# Calculated values: minimum direct gap, density, mean nearest-neighbour distance and formation energy of crystals that contain lithium

Each of the 18 crystals that contain lithium below is given with its minimum direct gap, density, mean nearest-neighbour distance and formation energy. These were calculated with r2SCAN in VASP.

| crystal | minimum direct gap (eV) | density (g/cm³) | mean nearest-neighbour distance (Å) | formation energy (eV/atom) |
|---|---|---|---|---|
| LiBiI4 (Imma) | 2.155 | 5.109 | 3.045 | -0.96 |
| LiCl (CsCl type) | 5.834 | 2.042 | 2.819 | -1.77 |
| Li6BiAs (P4/mmm) | 1.044 | 4.071 | 2.752 | -0.68 |
| LiIn5Se8 (F-43m) | 0.330 | 5.513 | 2.626 | -0.78 |
| Li2GeTe3 (Imm2) | 0.255 | 4.282 | 2.625 | -0.61 |
| LiAlTe2 (R3m) | 0.759 | 4.016 | 2.589 | -0.75 |
| Li3SbS4 (I-43m) | 2.321 | 2.813 | 2.512 | -0.86 |
| Li4HgP2 (R-3m) | 1.786 | 3.636 | 2.481 | -0.64 |
| LiPSe2 (C2/m) | 0.246 | 3.749 | 2.392 | -0.58 |
| LiScF4 (R-3m) | 6.559 | 3.217 | 2.103 | -3.80 |
| CaLi2Ta2O7 (I4/mmm) | 3.135 | 6.255 | 2.026 | -3.05 |
| LiBiTeO6 (Imma) | 0.808 | 5.263 | 2.006 | -1.14 |
| LiTaTeO6 (Imma) | 3.669 | 5.117 | 1.988 | -2.05 |
| Li2SnF6 (P-31m) | 6.308 | 4.314 | 1.987 | -3.01 |
| Li2TiO3 (C2/c) | 2.956 | 3.539 | 1.983 | -2.93 |
| Li2TaBiO6 (R3) | 2.219 | 7.540 | 1.976 | -2.16 |
| Li7SbO6 (R3) | 4.691 | 3.460 | 1.911 | -2.07 |
| Li2GeO3 (Cmc2_1) | 4.563 | 3.537 | 1.803 | -2.17 |

In general, the higher the formation energy, the smaller the minimum direct gap. One exception is LiCl against Li2TiO3. LiCl has the higher formation energy (-1.77 eV/atom against -2.93 eV/atom), but its minimum direct gap is larger: 5.834 eV against 2.956 eV. For formation energy, CaLi2Ta2O7 and Li2SnF6 are close, at -3.05 eV/atom and -3.01 eV/atom. For minimum direct gap they are far apart, at 3.135 eV and 6.308 eV.